Calculated maximum zone-centre phonon frequency without LO shift, Young's modulus and Debye temperature of crystals that contain titanium

The following table contains calculated values of maximum zone-centre phonon frequency without LO shift, Young's modulus and Debye temperature for 12 crystals that contain titanium. The calculations were carried out in UPET with PET-OMat-S.

```
crystal                max. phonon at Γ, no LO shift (cm⁻¹)  Young's modulus (GPa)  elastic Debye temperature (K)
Mg4TiSiO8 (P3m1)                                        894                  129.2                            588
Ti3CoSi4 (Pm)                                           456                  183.5                            538
SrTiNi2P2 (R3m)                                         332                  111.3                            375
TiCuAg (P3m1)                                           237                   87.9                            274
Ti5Nb2NiSi8 (Pm)                                        440                  138.1                            440
HfTi2CN2 (Imm2)                                         659                  400.9                            669
Ti3AlCu2 (P4/mmm)                                       314                  115.5                            380
TiAlWMo (P4mm)                                          313                  204.4                            385
TiSi3Ge4 (P-43m)                                        354                   64.6                            297
Ti3Ta2NbC6 (C2/m)                                       698                  440.6                            681
TiNiSi (half-Heusler)                                   334                  222.8                            567
Ti2ZnNiO6 (R3)                                          676                  178.9                            560
```

Of all crystals in the table, Mg4TiSiO8 has the highest maximum zone-centre phonon frequency without LO shift, 894 cm⁻¹, while TiCuAg has the lowest maximum zone-centre phonon frequency without LO shift, 237 cm⁻¹. In general, the maximum zone-centre phonon frequency without LO shift tends to be higher where the Debye temperature is higher. This is a tendency, not a strict rule. The trend does not hold everywhere. Compared with TiSi3Ge4, TiAlWMo has a higher Debye temperature (385 K against 297 K), but its maximum zone-centre phonon frequency without LO shift is lower (313 cm⁻¹ against 354 cm⁻¹). The Debye temperature of TiNiSi (567 K) is close to that of Ti2ZnNiO6 (560 K). Their maximum zone-centre phonon frequency without LO shift, however, differs clearly, with 334 cm⁻¹ for TiNiSi against 676 cm⁻¹ for Ti2ZnNiO6.

Whether all of these crystals can be made is not shown by calculations of this kind, and some of them exist only on paper.